## Band gaps for crystals that contain nitrogen: calculated values

Here we have 9 crystals that contain nitrogen. Their band gaps were computed with vdW-DF, using SIESTA. The structures used here had already been relaxed with LDA. The mean atomic mass column is not a result of the calculations but follows from the formula.

| crystal | mean atomic mass (u) | band gap (eV) |
|---|---|---|
| Si2GeN4 (P2_1/m) | 26 | 4.010 |
| Be2SiSnN4 (I-4) | 28 | 3.541 |
| Be2SiSnN4 (I-42m) | 28 | 3.171 |
| Be2SiSnN4 (Aem2) | 28 | 2.958 |
| Be2SiSnN4 (Ama2) | 28 | 2.688 |
| CrN (P6_3/mmc) | 33 | 0.000 |
| CrMoN2 (P3m1) | 44 | 0.000 |
| MoN (P6_3/mmc) | 55 | 0.000 |
| ZrTiN2 (P4/mmm) | 42 | 0.000 |

If we split the table, the 5 crystals that contain silicon average 3.274 eV in band gap, the remaining ones 0.000 eV. On the whole, a crystal with a higher mean atomic mass usually has a smaller band gap.